The table below lists the ionisation energy and band gap of 11 films with (010) faces, all calculated with LDA in GPAW. Before these calculations, the crystal structures had been relaxed with PBE.

```
crystal           crystal structure                    film  ionisation energy (eV)  band gap (eV)
GeSnSb2Te5(010)                  Cm                  12.4 Å                    4.66           0.54
Ge3TeSeS(010)                    Cm                   6.0 Å                    5.26           0.93
ZnCdHgTe3(010)                 Imm2                   9.2 Å                    5.36           0.96
ZnBe3TeSe2S(010)                 Cm                  15.2 Å                    5.90           1.69
Zn2CdSe2S(010)                   Cm                   6.1 Å                    6.01           1.72
ZrHfO4(010)                    Pmmn                   7.2 Å                    6.31           3.47
ScInS3(010)                      Cm                   3.8 Å                    6.43           1.98
Si2N2O(010)                  Cmc2_1                  11.1 Å                    6.66           3.07
Ge2N2O(010)                  Cmc2_1                  11.7 Å                    6.94           1.68
ZrO2(010)                         –  10 Å, O at the surface                    7.44           3.04
TiO2(010)                      Pbca                   9.3 Å                    8.22           2.44
```

The highest ionisation energy we found belongs to TiO2(010), at 8.22 eV. The lowest belongs to GeSnSb2Te5(010), at 4.66 eV. In general, the band gap and the ionisation energy go up together, although not in every case. This does not hold for ZrHfO4(010) and Ge2N2O(010), though: the band gap of ZrHfO4(010) is larger (3.47 eV compared with 1.68 eV), yet its ionisation energy is lower than that of Ge2N2O(010) (6.31 eV compared with 6.94 eV). On average, the ionisation energy is 5.29 eV for the 4 crystals that contain tellurium and 6.86 eV for the rest.